We calculated the change in volume per atom, maximum gap near the Fermi level and distance to the site's neighbours of 10 point defects in crystals that contain hydrogen using rev-vdW-DF2 as implemented in VASP, and the results are collected in the following table.

| crystal | crystal structure | defect | change in volume (%) | max. gap near the Fermi level (eV) | mean distance to neighbours (Å) |
|---|---|---|---|---|---|
| MnH2O2 | C2/m | Bi-doped, cell of 30 atoms | 7.67 | 0.22 | 2.502 |
| Sn2H2S | C2/m | N-doped, cell of 30 atoms | −3.74 | 0.33 | 2.930 |
| Li2CuAgH4O4 | P2 | Mg-doped, cell of 24 atoms | 3.61 | 0.34 | 1.988 |
| CdH2O2 | P-3m1 | Ag-doped, +1% biaxial strain in the (0001) plane, cell of 30 atoms | −0.60 | 0.64 | 2.350 |
| NiH2O2 | P-3m1 | Fe-doped, cell of 45 atoms | 0.97 | 0.74 | 2.106 |
| LiHO | P4/nmm | Mn-doped, cell of 48 atoms | 2.92 | 1.21 | 2.153 |
| SiH | P-3m1 | Sb-doped, cell of 36 atoms | 2.80 | 1.50 | 1.738 |
| ZnCdH4O4 | P2/m | Al-doped, cell of 40 atoms | 0.82 | 1.92 | 1.944 |
| Mg2H2O3 | P-3m1 | F-doped, cell of 28 atoms | 24.66 | 2.93 | 2.278 |
| ScHO2 | Cmc2_1 | 25% N | 5.98 | 3.31 | 1.040 |

Of all entries, ScHO2 with 25% N shows the largest maximum gap near the Fermi level, 3.31 eV, and Bi-doped MnH2O2 the smallest, 0.22 eV. In general, a larger maximum gap near the Fermi level goes along with a smaller distance to the site's neighbours in this set. For F-doped Mg2H2O3 and Mg-doped Li2CuAgH4O4 the tendency does not hold. With 2.93 eV, the maximum gap near the Fermi level of F-doped Mg2H2O3 is larger than the 0.34 eV of Mg-doped Li2CuAgH4O4, yet its distance to the site's neighbours, 2.278 Å, is larger than 1.988 Å.